# Calculated entropy at 298 K, heat capacity at 300 K and band gap for crystals with the cubic perovskite structure

VASP calculations at the PBEsol level gave the entropy at 298 K, heat capacity at 300 K and band gap of the 10 crystals with the cubic perovskite structure listed here.

| crystal | entropy at 298 K (J/(K·mol of atoms)) | isobaric heat capacity at 300 K (J/(K·mol of atoms)) | band gap (eV) |
|---|---|---|---|
| KMgH3 | 14 | 15 | 2.37 |
| CsCaH3 | 22 | 17 | 2.87 |
| KTaO3 | 22 | 20 | 2.08 |
| BaTaO3 | 23 | 21 | 0.00 |
| KMgF3 | 25 | 22 | 7.13 |
| RbMgF3 | 25 | 22 | 7.15 |
| RbZnF3 | 30 | 23 | 3.64 |
| KZnF3 | 30 | 23 | 3.62 |
| CsCaF3 | 34 | 23 | 7.06 |
| CsCdF3 | 37 | 24 | 3.19 |

The heat capacity at 300 K tends to be higher where the entropy at 298 K is higher.